# Computed mean nearest-neighbour distance, lattice parameter b and density of crystals of space group P2/m that contain sulfur

Listed below are 12 crystals of space group P2/m that contain sulfur together with their mean nearest-neighbour distance, lattice parameter b and density. These quantities were computed with SevenNet-0, and the calculations were run in SevenNet 0.13.0. Whether each of these crystals can be made is not settled by calculations of this type, and some have so far been described only on paper.

| crystal | mean nearest-neighbour distance (Å) | b (Å) | density (g/cm³) |
|---|---|---|---|
| Pb6SeS5 | 3.010 | 4.2733 | 7.4 |
| Sn4TeSeS2 | 2.957 | 4.2520 | 5.6 |
| Sn6SeS5 | 2.852 | 4.1579 | 5.2 |
| HgSnPb2S4 | 2.851 | 4.0917 | 7.1 |
| La4SeSO4 | 2.541 | 4.0870 | 5.9 |
| Ge6SeS5 | 2.596 | 3.8485 | 4.4 |
| Mg2ZnCd3S6 | 2.534 | 3.8080 | 4.5 |
| NiCuSe2S2 | 2.283 | 3.6884 | 5.4 |
| NaCrTeS4 | 2.507 | 3.6418 | 3.3 |
| Cr2CuS4 | 2.360 | 3.4950 | 4.1 |
| TaNb3S8 | 2.401 | 3.3840 | 4.7 |
| Sc4S3O3 | 2.258 | 3.3750 | 3.4 |

As a rule, though with some deviations, the crystals whose mean nearest-neighbour distance is larger are also those whose lattice parameter b is larger. A counterexample is provided by TaNb3S8 and NiCuSe2S2. With a mean nearest-neighbour distance of 2.401 Å, TaNb3S8 exceeds the 2.283 Å of NiCuSe2S2 in this respect, yet its lattice parameter b is smaller: 3.3840 Å, as opposed to 3.6884 Å for NiCuSe2S2. Of all the entries, Pb6SeS5 shows the largest lattice parameter b (4.2733 Å), while Sc4S3O3 shows the smallest lattice parameter b (3.3750 Å).